Calculated density and mean nearest-neighbour distance of crystals of three elements

For 13 crystals of three elements, I calculated the density and mean nearest-neighbour distance with PET-MAD-S 1.6 in UPET. The results are in the table below. The mean atomic mass in the table is not a result of the calculations. It follows directly from the formula.

```
crystal  structure  density (g/cm³)  mean atomic mass (u)  mean nearest-neighbour distance (Å)
LiMoO2        R-3m              6.3                    34                                2.071
ZrWC      P4_2/mcm             11.9                    96                                2.427
Ti3V2N5       R-3m              5.7                    32                                2.078
PdBiSe       P2_13              9.5                   131                                2.688
Ga2InN3       Imm2              6.5                    49                                1.977
InTlAs2     P4/mmm              7.6                   117                                2.822
HfSn3O8       Pmmm              7.5                    55                                2.065
Zr2AlC    P6_3/mmc              5.3                    55                                2.485
ScRh3B       Pm-3m              8.8                    73                                2.217
Al3BN4          Pm              3.3                    18                                1.730
Fe3RuC4         R3              7.4                    40                                1.901
Ni2CuSn    Heusler              9.6                    75                                2.562
ZrTiGe2       R-3m              6.3                    71                                2.620
```

The largest mean nearest-neighbour distance belongs to InTlAs2 (2.822 Å), and the smallest mean nearest-neighbour distance to Al3BN4 (1.730 Å). The mean nearest-neighbour distance and the mean atomic mass tend to rise together: crystals with a larger mean nearest-neighbour distance mostly show a higher mean atomic mass. This does not hold for Ti3V2N5 and Ga2InN3. The mean nearest-neighbour distance of Ti3V2N5 is larger, at 2.078 Å against 1.977 Å, but its mean atomic mass is lower, at 32 u against 49 u.